### Calculated maximum shift of a host atom, defect formation energy and outward shift of the neighbours for tin vacancies

For 18 tin vacancies, we calculated the maximum shift of a host atom, defect formation energy and outward shift of the neighbours with PBE+D3(BJ) in VASP, and the results are listed in the table.

| crystal | crystal structure | defect | max. shift of a host atom (Å) | defect formation energy (eV) | mean outward shift of neighbours (Å) |
|---|---|---|---|---|---|
| HfSn3S8 | Cm | Sn vacancy (site 2 of 3), cell of 23 atoms | 2.006 | 3.38 | -0.35 |
| TiSn3S8 | Pm | Sn vacancy (site 3 of 3), cell of 23 atoms | 1.914 | 2.74 | -0.03 |
| ZrSn2S6 | C2/m | Sn vacancy, cell of 26 atoms | 1.265 | 3.03 | 0.14 |
| Sn3SeS5 | P3m1 | Sn vacancy (site 1 of 3), cell of 35 atoms | 1.182 | 3.45 | 0.01 |
| GeSnSe3S | P3m1 | Sn vacancy, cell of 23 atoms | 1.068 | 2.74 | -0.06 |
| SnSe2 | CdI2 type | Sn vacancy, −1% biaxial strain in the (0001) plane, cell of 26 atoms | 1.066 | 1.75 | -0.11 |
| TaSnSe2S2 | P3m1 | Sn vacancy, cell of 23 atoms | 1.053 | 2.66 | -0.11 |
| NbSnS4 | P-3m1 | Sn vacancy, cell of 23 atoms | 1.033 | 3.24 | -0.07 |
| HfSnS4 | P-3m1 | Sn vacancy, cell of 23 atoms | 1.007 | 3.50 | -0.03 |
| ZrSnS4 | P2/m | Sn vacancy, cell of 23 atoms | 0.868 | 3.38 | -0.06 |
| SnS2 | CdI2 type | Sn vacancy, cell of 26 atoms | 0.764 | 4.47 | -0.02 |
| PtSnSe2S2 | P2/m | Sn vacancy, cell of 23 atoms | 0.380 | 3.97 | -0.01 |
| SnSeS | P3m1 | Sn vacancy (next to 3 S and 3 Se), cell of 35 atoms | 0.375 | 5.03 | -0.06 |
| MgSn3O4 | P2_1/m | Sn vacancy (site 3 of 3), cell of 31 atoms | 0.314 | 2.02 | 0.24 |
| ReMoSn2S8 | P3m1 | Sn vacancy (site 1 of 2), cell of 35 atoms | 0.283 | 3.46 | -0.17 |
| HfPtSnSe6 | P3m1 | Sn vacancy, cell of 35 atoms | 0.235 | 3.70 | -0.06 |
| Mo2Sn2SeS7 | Pm | Sn vacancy (next to 6 S), cell of 23 atoms | 0.226 | 1.75 | -0.07 |
| TaSnSe4 | P2/m | Sn vacancy, cell of 23 atoms | 0.215 | 2.04 | -0.08 |

Knowing the outward shift of the neighbours of a crystal here tells you little about its defect formation energy. The outward shift of the neighbours runs from -0.35 Å for the Sn vacancy in HfSn3S8 up to 0.24 Å for the Sn vacancy in MgSn3O4. If we split the table, the 3 crystals that contain hafnium average -0.15 Å in outward shift of the neighbours, and the rest average -0.03 Å.

The defect energies assume neutral defects and atoms exchanged with the pure elements.